Mean nearest-neighbour distance, elastic constant C12 and longitudinal speed of sound of crystals of four elements

The table lists 12 crystals of four elements with their mean nearest-neighbour distance, elastic constant C12 and longitudinal speed of sound. All values were calculated with PET-MAD-S 1.6 in UPET.

```json
[
  {"crystal": "AlGa2As2P", "structure": "I-4m2", "mean nearest-neighbour distance (Å)": 2.41, "C12 (GPa)": 23.07, "longitudinal speed of sound (km/s)": 5.37},
  {"crystal": "Cu4TeSeS2", "structure": "P3m1", "mean nearest-neighbour distance (Å)": 2.28, "C12 (GPa)": 67.37, "longitudinal speed of sound (km/s)": 4.24},
  {"crystal": "CaScGaN2", "structure": "R3m", "mean nearest-neighbour distance (Å)": 2.18, "C12 (GPa)": 61.10, "longitudinal speed of sound (km/s)": 7.09},
  {"crystal": "GaIn2Sb2As", "structure": "P3m1", "mean nearest-neighbour distance (Å)": 2.66, "C12 (GPa)": 30.00, "longitudinal speed of sound (km/s)": 3.82},
  {"crystal": "Ta4InTe4Se4", "structure": "F-43m", "mean nearest-neighbour distance (Å)": 2.60, "C12 (GPa)": 46.38, "longitudinal speed of sound (km/s)": 3.01},
  {"crystal": "YAl2InN4", "structure": "P3m1", "mean nearest-neighbour distance (Å)": 1.96, "C12 (GPa)": 96.44, "longitudinal speed of sound (km/s)": 6.61},
  {"crystal": "CuAuSnBi", "structure": "P3m1", "mean nearest-neighbour distance (Å)": 2.70, "C12 (GPa)": 67.99, "longitudinal speed of sound (km/s)": 3.25},
  {"crystal": "NaAgBrCl", "structure": "R3m", "mean nearest-neighbour distance (Å)": 2.83, "C12 (GPa)": 26.14, "longitudinal speed of sound (km/s)": 3.39},
  {"crystal": "MgZnPbS3", "structure": "P3m1", "mean nearest-neighbour distance (Å)": 2.66, "C12 (GPa)": 69.17, "longitudinal speed of sound (km/s)": 4.15},
  {"crystal": "Ga2In2Sb3P", "structure": "R3m", "mean nearest-neighbour distance (Å)": 2.63, "C12 (GPa)": 29.78, "longitudinal speed of sound (km/s)": 3.85},
  {"crystal": "Zr2Nb2CN3", "structure": "R-3m", "mean nearest-neighbour distance (Å)": 2.24, "C12 (GPa)": 152.91, "longitudinal speed of sound (km/s)": 7.52},
  {"crystal": "NaNbSeS", "structure": "P-6m2", "mean nearest-neighbour distance (Å)": 2.63, "C12 (GPa)": 51.26, "longitudinal speed of sound (km/s)": 5.18}
]
```

- The mean nearest-neighbour distance is largest for NaAgBrCl (2.83 Å) and smallest for YAl2InN4 (1.96 Å).
- As a rule, the longitudinal speed of sound is lower where the mean nearest-neighbour distance is larger. The rule does not always hold.
- Among the departures from this tendency is MgZnPbS3. Its mean nearest-neighbour distance of 2.66 Å exceeds the 2.60 Å of Ta4InTe4Se4, whereas its longitudinal speed of sound (4.15 km/s) is higher than the 3.01 km/s found for Ta4InTe4Se4.